For 9 films that contain aluminium, the minimum direct gap, electron affinity and ionisation energy were obtained from PW91 calculations in SIESTA and are collected in the following table. The crystal structures had been relaxed beforehand with PBE.

| crystal | crystal structure | film | minimum direct gap (eV) | electron affinity (eV) | ionisation energy (eV) |
|---|---|---|---|---|---|
| AlInCdO4(11-20) | R3m | 8.4 Å | 1.155 | 4.703 | 5.82 |
| AlInSbAs(11-20) | R3m | 6.5 Å | 0.350 | 4.568 | 4.84 |
| AlP(110) | zinc blende | 11.7 Å | 1.701 | 4.339 | 5.61 |
| AlGa2As3(010) | Imm2 | 18.3 Å | 1.149 | 3.986 | 5.00 |
| Al3GaInAs5(11-20) | R3m | 8.2 Å | 1.493 | 3.940 | 5.16 |
| ScAlInN3(11-20) | P3m1 | 7.9 Å | 0.339 | 3.591 | 3.93 |
| AlBN2(11-20) | P3m1 | 5.7 Å | 2.360 | 2.749 | 5.11 |
| KAlF4(100) | I-4m2 | 18.3 Å | 6.120 | 2.726 | 8.83 |
| LiAlO2(001) | P4_12_12 | 6.3 Å | 3.839 | 2.585 | 6.42 |

In most cases, the minimum direct gap is larger where the ionisation energy is higher. Contrary to this tendency, AlInCdO4(11-20) has a higher ionisation energy than AlBN2(11-20) (5.82 eV against 5.11 eV), while its minimum direct gap is smaller (1.155 eV against 2.360 eV). The highest ionisation energy in the table is found for KAlF4(100) (8.83 eV), and the lowest for ScAlInN3(11-20) (3.93 eV).